Calculations with vdW-DF-cx in SIESTA were performed for 7 crystals of space group P4/nmm, and the resulting volume per atom and band gap are collected in the table below. The values of the mean atomic mass follow directly from the chemical formula and are not calculated results.

<table>
<tr><th>crystal</th><th>volume per atom (Å³)</th><th>mean atomic mass (u)</th><th>band gap (eV)</th></tr>
<tr><td>CuW</td><td>13.96</td><td>124</td><td>0.0</td></tr>
<tr><td>PtRu</td><td>14.30</td><td>148</td><td>0.0</td></tr>
<tr><td>AgPt</td><td>15.94</td><td>151</td><td>0.0</td></tr>
<tr><td>BiClO</td><td>18.42</td><td>87</td><td>2.5</td></tr>
<tr><td>KLiS</td><td>21.60</td><td>26</td><td>3.3</td></tr>
<tr><td>KLiSe</td><td>24.45</td><td>42</td><td>2.8</td></tr>
<tr><td>KLiTe</td><td>29.77</td><td>58</td><td>2.6</td></tr>
</table>

A higher mean atomic mass tends to go with a smaller band gap in this table. The 3 crystals that contain potassium have a mean band gap of 2.9 eV, the others one of 0.6 eV.